Band gaps of crystals that contain sulfur

For 14 crystals that contain sulfur, the table reports the band gaps. These are calculated values: Elk was used with WC throughout. The calculations use structures that had first been relaxed with rev-vdW-DF2. The column with the mean atomic mass is derived from the formula of each crystal rather than calculated.

| crystal | structure | band gap (eV) | mean atomic mass (u) |
|---|---|---|---|
| WSeS | P3m1 | 0.000 | 98 |
| W2Sn3Se5S5 | P3m1 | 0.000 | 85 |
| GeSeS | P3m1 | 0.000 | 61 |
| Mo2TeS3 | P-6m2 | 0.000 | 69 |
| TaNbW2S8 | P-6m2 | 0.000 | 75 |
| Mo2TeS3 | P-3m1 | 0.157 | 69 |
| Pb4Se3S | Pmm2 | 0.228 | 137 |
| Mo2TeS3 | P3m1 | 0.284 | 69 |
| Ge4Te2SeS | Pm | 0.299 | 82 |
| Pb4Te2SeS | Pm | 0.350 | 149 |
| ZrSeS | P3m1 | 0.426 | 67 |
| HfSeS | P3m1 | 0.511 | 97 |
| WMoSe2S2 | P-6m2 | 0.609 | 84 |
| Ge4Se3S | Pm | 0.711 | 70 |

Comparing the mean atomic mass with the band gap across the table, no clear pattern appears.